## Computed density, formation energy and volume per atom for crystals that contain cadmium

For 8 crystals that contain cadmium, we calculated the density, formation energy and volume per atom. The calculations used PET-MAD-S 1.6 and were carried out in UPET. Unlike the other columns, the mean atomic mass is not a calculated value. It is read off the formula.

```
crystal      structure  density (g/cm³)  formation energy (eV/atom)  volume per atom (Å³)  mean atomic mass (u)
Cd2AsI            R-3m            6.578                     -0.3607                 26.93                   107
ZnCdTeSe           R3m            5.567                     -0.6940                 28.66                    96
Zn2Cd2SnTe5         Cc            5.495                     -0.4408                 33.61                   111
CdGeAs2           Aem2            5.465                     -0.1144                 25.44                    84
Cd4SeS3           Pmm2            4.955                     -0.8091                 26.18                    78
K2SrCdSb2       Pmc2_1            4.300                     -0.8013                 33.58                    87
Mg3CdTe3Se        Pmm2            4.165                     -1.0236                 32.24                    81
Mg3CdS4           P3m1            2.786                     -1.4635                 23.36                    39
```

In most cases, the crystals with the higher formation energy also show the higher density. CdGeAs2 and ZnCdTeSe go against this tendency. CdGeAs2 has the higher formation energy, -0.1144 eV/atom against -0.6940 eV/atom. Yet its density is lower, 5.465 g/cm³ against 5.567 g/cm³. The formation energy is highest for CdGeAs2 (-0.1144 eV/atom) and lowest for Mg3CdS4 (-1.4635 eV/atom).